The table lists 8 crystals of four elements. For each, it gives the band gap and Poisson's ratio. All values were calculated with PBEsol in VASP.

| crystal | band gap (eV) | Poisson's ratio |
|---|---|---|
| LiZrAlPd (F-43m) | 0.9 | 0.259 |
| Na3CaYS4 (P-43m) | 3.0 | 0.373 |
| ScAl2GaN4 (P-42m) | 3.0 | 0.313 |
| AlGaPN (Pmm2) | 0.0 | 0.275 |
| CsKCd2Cl6 (Fm-3m) | 1.7 | 0.314 |
| YScGa2O6 (R3) | 3.5 | 0.322 |
| SrAlGeH (P3m1) | 0.5 | 0.182 |
| Al2CuAgO4 (P-6m2) | 1.2 | 0.323 |

There is a trend here. Where the band gap is larger, the Poisson's ratio is mostly higher as well. ScAl2GaN4 and Al2CuAgO4 break this trend. ScAl2GaN4 has the larger band gap of the two, 3.0 eV against 1.2 eV. Yet its Poisson's ratio is lower: 0.313 against 0.323. Among these crystals, YScGa2O6 has the largest band gap. AlGaPN has the smallest one.